The following table collects the outward shift of the neighbours, defect formation energy and maximum shift of a host atom for 8 silicon vacancies in crystals that contain nitrogen. Every entry comes from a calculation with MACE-MPA-0 in MACE.

| crystal | crystal structure | defect | mean outward shift of neighbours (Å) | defect formation energy (eV) | max. shift of a host atom (Å) |
|---|---|---|---|---|---|
| Si5CN8 | I-4 | Si vacancy (site 2 of 2), cell of 55 atoms | 0.035 | 8.45 | 0.1 |
| Si3Ge3N8 | Pm | Si vacancy (site 3 of 3), cell of 27 atoms | 0.055 | 11.24 | 0.2 |
| Mg2SiSnN4 | I-4 | Si vacancy, cell of 39 atoms | 0.118 | 11.26 | 0.1 |
| Si2GeN4 | R3m | Si vacancy (4-fold site), cell of 27 atoms | 0.157 | 7.67 | 0.2 |
| MgSiN2 | I-42d | Si vacancy, cell of 31 atoms | 0.215 | 12.08 | 0.2 |
| Zn2SiGeN4 | Pc | Si vacancy, cell of 31 atoms | 0.220 | 10.54 | 0.3 |
| Si9Ge3N16 | P1 | Si vacancy (site 8 of 9), cell of 27 atoms | 0.396 | 9.28 | 1.1 |
| ZrSi5N8 | I-4 | Si vacancy (site 2 of 2), cell of 27 atoms | 0.690 | 6.50 | 1.1 |

- Of all the crystals listed, the Si vacancy in ZrSi5N8 has the largest outward shift of the neighbours, 0.690 Å, while the Si vacancy in Si5CN8 has the smallest, 0.035 Å.
- In most rows, the outward shift of the neighbours is larger when the maximum shift of a host atom is larger. This is a tendency rather than a strict rule.
- A departure from this is found for the Si vacancy in Si3Ge3N8 and the Si vacancy in Mg2SiSnN4. Although the maximum shift of a host atom of the Si vacancy in Si3Ge3N8 is larger (0.2 Å versus 0.1 Å), its outward shift of the neighbours is smaller (0.055 Å versus 0.118 Å).